# Table of bulk modulus and elastic constant C33 for crystals that contain bismuth

Below are calculated values of the bulk modulus and elastic constant C33 for 12 crystals that contain bismuth. The method is MACE-MPA-0, and the program is MACE.

```
crystal             bulk modulus (GPa)  C33 (GPa)
RbLaBi (I4/mmm)                  18.68       33.9
NaBiO3 (R3c)                     86.02      114.4
Ba2Ca2BiSbS (I4mm)               29.21       64.3
GaIn2Bi2P (I-4m2)                44.07       57.7
NaLi6BiO6 (R-3m)                 86.75      174.6
NbSi2BiO8 (I-4m2)               175.85      413.2
FeBiSO2 (P4mm)                  113.62      159.2
RbLiBi2O6 (R3)                   58.22      110.9
RbRu2BiO6 (P4/mmm)              160.71      311.1
LaAgBiSb (P4/nmm)                60.39       71.1
BaRu2Bi2 (I4/mmm)                62.64       75.9
RbBiSe2 (R-3m)                   30.19       53.0
```

The elastic constant C33 and the bulk modulus tend to rise together. Where the elastic constant C33 is higher, the bulk modulus is mostly higher too. Ba2Ca2BiSbS and GaIn2Bi2P go against this tendency. The elastic constant C33 of Ba2Ca2BiSbS is higher, 64.3 GPa against 57.7 GPa. Yet its bulk modulus is lower, 29.21 GPa against 44.07 GPa. At the top of the range in bulk modulus stands NbSi2BiO8, with 175.85 GPa. At the bottom stands RbLaBi, with 18.68 GPa.